Table: longitudinal speed of sound and Poisson's ratio for crystals that contain cadmium

For 13 crystals that contain cadmium, the longitudinal speed of sound and Poisson's ratio were computed with HSE06 in VASP. The table shows them. The mean atomic mass in the table is not a calculated result. It follows from the formula.

| crystal | structure | mean atomic mass (u) | longitudinal speed of sound (km/s) | Poisson's ratio |
|---|---|---|---|---|
| In2CdSiAs4 | I-42m | 83.7 | 4.4 | 0.2695 |
| InCdPS | R3m | 72.6 | 4.6 | 0.3150 |
| CdSe | wurtzite | 95.7 | 3.6 | 0.3565 |
| Cd2SeS | P3m1 | 84.0 | 3.9 | 0.3587 |
| Cd4TeSeS2 | I-4 | 90.0 | 3.8 | 0.3526 |
| ScCdPS | R3m | 55.1 | 4.8 | 0.3900 |
| AlCdPS | R3m | 50.6 | 5.7 | 0.3035 |
| AlCd2AgS4 | I-42m | 61.0 | 4.5 | 0.3533 |
| Cd2Si2SbAs3 | C2 | 78.4 | 4.6 | 0.2800 |
| Cd2SiGeP4 | I-4 | 56.2 | 5.6 | 0.2754 |
| Cd2Si2Sb3As | C2 | 90.1 | 4.2 | 0.2794 |
| CdS | wurtzite | 72.2 | 4.2 | 0.3588 |
| CdS | zinc blende | 72.2 | 4.2 | 0.3603 |

AlCdPS has the highest longitudinal speed of sound in the table (5.7 km/s). The lowest longitudinal speed of sound belongs to CdSe (3.6 km/s). On the whole, the mean atomic mass is lower where the longitudinal speed of sound is higher. Compare Cd2Si2SbAs3 with CdS (wurtzite): longitudinal speed of sound 4.6 km/s against 4.2 km/s, mean atomic mass 78.4 u against 72.2 u. The longitudinal speed of sound of Cd2Si2SbAs3 is higher, and still its mean atomic mass is higher. Of the crystals, 4 contain phosphorus. Their mean longitudinal speed of sound is 5.2 km/s, that of the others 4.2 km/s.